**Computed heat capacity at 300 K, lattice parameter a and c-axis thermal expansion coefficient at 300 K for a set of crystals of the NiAs type**

A table of 11 crystals of the NiAs type is given below, with the heat capacity at 300 K, lattice parameter a and c-axis thermal expansion coefficient at 300 K of each. These quantities were computed with PBEsol, and VASP was used for the calculations.

```json
[
  {"crystal": "CdSe", "isobaric heat capacity at 300 K (J/(K·mol of atoms))": 25.48, "a (Å)": 3.993, "c-axis thermal expansion coefficient at 300 K (×10⁻⁶/K)": 25.0},
  {"crystal": "PtPb", "isobaric heat capacity at 300 K (J/(K·mol of atoms))": 25.44, "a (Å)": 4.304, "c-axis thermal expansion coefficient at 300 K (×10⁻⁶/K)": 3.0},
  {"crystal": "PtSn", "isobaric heat capacity at 300 K (J/(K·mol of atoms))": 24.88, "a (Å)": 4.123, "c-axis thermal expansion coefficient at 300 K (×10⁻⁶/K)": 7.4},
  {"crystal": "ScTe", "isobaric heat capacity at 300 K (J/(K·mol of atoms))": 24.74, "a (Å)": 4.046, "c-axis thermal expansion coefficient at 300 K (×10⁻⁶/K)": 11.0},
  {"crystal": "CdS", "isobaric heat capacity at 300 K (J/(K·mol of atoms))": 24.63, "a (Å)": 3.815, "c-axis thermal expansion coefficient at 300 K (×10⁻⁶/K)": 21.6},
  {"crystal": "NiS", "isobaric heat capacity at 300 K (J/(K·mol of atoms))": 24.17, "a (Å)": 3.406, "c-axis thermal expansion coefficient at 300 K (×10⁻⁶/K)": 14.3},
  {"crystal": "VAs", "isobaric heat capacity at 300 K (J/(K·mol of atoms))": 23.36, "a (Å)": 3.217, "c-axis thermal expansion coefficient at 300 K (×10⁻⁶/K)": 3.2},
  {"crystal": "TiO", "isobaric heat capacity at 300 K (J/(K·mol of atoms))": 20.06, "a (Å)": 2.748, "c-axis thermal expansion coefficient at 300 K (×10⁻⁶/K)": 0.1},
  {"crystal": "TaN", "isobaric heat capacity at 300 K (J/(K·mol of atoms))": 19.03, "a (Å)": 2.892, "c-axis thermal expansion coefficient at 300 K (×10⁻⁶/K)": 1.9},
  {"crystal": "NbC", "isobaric heat capacity at 300 K (J/(K·mol of atoms))": 18.83, "a (Å)": 3.094, "c-axis thermal expansion coefficient at 300 K (×10⁻⁶/K)": 6.5},
  {"crystal": "NbN", "isobaric heat capacity at 300 K (J/(K·mol of atoms))": 18.59, "a (Å)": 2.958, "c-axis thermal expansion coefficient at 300 K (×10⁻⁶/K)": 1.8}
]
```

Of all crystals in the table, PtPb has the largest lattice parameter a, 4.304 Å, while TiO has the smallest lattice parameter a, 2.748 Å. A larger lattice parameter a mostly goes with a higher heat capacity at 300 K in this table, but not in every case. Not all crystals follow the trend, as PtSn and CdSe show. The lattice parameter a is larger for PtSn (4.123 Å versus 3.993 Å), but the heat capacity at 300 K of PtSn, 24.88 J/(K·mol of atoms), is lower than that of CdSe, 25.48 J/(K·mol of atoms).